## Crystals that contain nickel: band gap and maximum atomic spin moment

Listed: band gap and maximum atomic spin moment of 10 crystals that contain nickel, computed with PBE+U in GPAW. The crystal structures had been relaxed with a different method, PBEsol, before these calculations. The mean atomic mass column is fixed by composition and is not a result of the calculations.

```
crystal            band gap (eV)  mean atomic mass (u)  max. spin moment of an atom (μB)
NiF2 (rutile)               5.46                    32                             1.840
NiO (R-3m)                  3.61                    37                             1.751
Ti2ZnNiO6 (R3)              2.86                    32                             1.785
FeNiO2 (C2/m)               1.59                    37                             3.534
CoNiO3 (R-3)                0.73                    33                             1.670
NiAg2GeO4 (Pmm2)            0.00                    51                             1.531
Ni2NF (R3m)                 0.00                    38                             1.596
CaLaNi2O6 (Fm-3m)           0.00                    39                             1.234
Ni3Ag2SbO8 (R-3m)           0.00                    46                             1.557
LiNi3AgSbO8 (R3m)           0.00                    39                             1.478
```

The mean band gap is 0.00 eV for the 3 crystals that contain silver and 2.04 eV for all others. A larger band gap mostly goes with a lower mean atomic mass here. Against this trend, the mean atomic mass of NiO (37 u) is higher than that of CoNiO3 (33 u), even though the band gap of NiO (3.61 eV) is larger than that of CoNiO3 (0.73 eV). These calculations do not establish that every crystal listed can be made. Some of them exist only on paper.